## Formation energy and effective electron mass for a set of crystals of space group I4/mmm

The following table contains calculated values of the formation energy and effective electron mass for 11 crystals of space group I4/mmm. The calculations were carried out in GPAW with PBEsol. The mean atomic mass in the table is not a result of the calculations but follows from the formula.

| crystal | formation energy (eV/atom) | mean atomic mass (u) | electron mass (mₑ) |
|---|---|---|---|
| Na2MnF4 | -2.402 | 25.27 | 0.564 |
| K2MnF4 | -2.545 | 29.88 | 0.536 |
| Rb2MnF4 | -2.543 | 43.12 | 0.480 |
| Cs2MnF4 | -2.551 | 56.68 | 0.430 |
| Cs4Li2GaInCl12 | -1.660 | 57.77 | 0.629 |
| Lu2ZnO4 | -2.595 | 68.47 | 0.326 |
| Mg4CI4 | -0.422 | 68.54 | 0.085 |
| Ba4ZrHfPb2O12 | -2.579 | 71.27 | 0.200 |
| CsK3I2Cl2 | -1.784 | 71.86 | 0.376 |
| Cs2SnPbBr4Cl2 | -1.434 | 98.22 | 0.141 |
| Ag3IBr2 | -0.346 | 101.72 | 0.177 |

Crystals with a larger effective electron mass mostly have a lower mean atomic mass. An exception is found in Cs4Li2GaInCl12 and K2MnF4: Cs4Li2GaInCl12 has the larger effective electron mass of the two (0.629 mₑ against 0.536 mₑ), yet its mean atomic mass is higher than that of K2MnF4 (57.77 u against 29.88 u). A mean effective electron mass of 0.502 mₑ is found for the 4 crystals that contain fluorine, compared with 0.276 mₑ for the rest. In this set, the effective electron mass is largest for Cs4Li2GaInCl12 and smallest for Mg4CI4, with values of 0.629 mₑ and 0.085 mₑ. Along Na2MnF4 0.564 mₑ, K2MnF4 0.536 mₑ, Rb2MnF4 0.480 mₑ, Cs2MnF4 0.430 mₑ, where only one element moves down its group, each step is accompanied by a fall in the effective electron mass.